The table below gives density of states near the Fermi level, change in volume per atom and distance to the site's neighbours for 20 oxygen-doped crystals that contain nitrogen, all calculated with PBE using VASP.

| crystal | crystal structure | defect | DOS within 0.4 eV of the Fermi level (states/eV per atom) | change in volume (%) | mean distance to neighbours (Å) |
|---|---|---|---|---|---|
| V3CN2 | P-3m1 | O-doped, cell of 24 atoms | 0.74 | 0.5 | 2.21 |
| TaRuN | P4/nmm | O-doped, cell of 24 atoms | 0.63 | 0.3 | 2.29 |
| AlW2N | P6_3/mmc | O-doped, cell of 32 atoms | 0.58 | 0.2 | 2.25 |
| Ti3Al2MoN2 | P3m1 | O-doped, cell of 32 atoms | 0.52 | −0.1 | 2.12 |
| W3MoN4 | P-6m2 | O-doped, cell of 24 atoms | 0.50 | 1.0 | 2.32 |
| Nb4N3 | I4/mmm | O-doped, cell of 35 atoms | 0.40 | 0.2 | 2.27 |
| HfTi2N3 | P-3m1 | O-doped, cell of 24 atoms | 0.39 | 0.3 | 2.27 |
| MoN | P6_3mc | O-doped, cell of 32 atoms | 0.39 | 0.3 | 2.25 |
| Hf2TiN3 | P2/m | O-doped, cell of 24 atoms | 0.38 | 0.4 | 2.32 |
| HfMoCN | P3m1 | O-doped, cell of 36 atoms | 0.37 | 0.2 | 2.29 |
| NbMoN2 | P6_3/mmc | O-doped, cell of 32 atoms | 0.36 | 0.3 | 2.25 |
| Zr4HfN5 | I4/m | O-doped, cell of 40 atoms | 0.34 | 0.1 | 2.37 |
| ZrHfNbN3 | Imm2 | O-doped, cell of 30 atoms | 0.33 | 0.4 | 2.39 |
| ScZr3N4 | Pm-3m | O-doped, cell of 32 atoms | 0.31 | 0.1 | 2.35 |
| HfN | rock salt | O-doped, cell of 54 atoms | 0.30 | 0.1 | 2.34 |
| ZrN | NiAs type | O-doped, cell of 36 atoms | 0.28 | 0.0 | 2.34 |
| Zr3HfN4 | P-6m2 | O-doped, cell of 32 atoms | 0.28 | 0.1 | 2.33 |
| Hf3CN2 | P-3m1 | O-doped, cell of 24 atoms | 0.28 | −0.6 | 2.34 |
| Hf6CN5 | P-3m1 | O-doped, cell of 36 atoms | 0.27 | 0.2 | 2.37 |
| Zr2CN | P4/mmm | O-doped, cell of 32 atoms | 0.26 | 0.1 | 2.40 |

As a rule, the larger the distance to the site's neighbours, the lower the density of states near the Fermi level, although the trend is not strict. One exception is O-doped W3MoN4: its distance to the site's neighbours is larger than that of O-doped NbMoN2 (2.32 Å against 2.25 Å), yet its density of states near the Fermi level is higher (0.50 states/eV per atom against 0.36 states/eV per atom).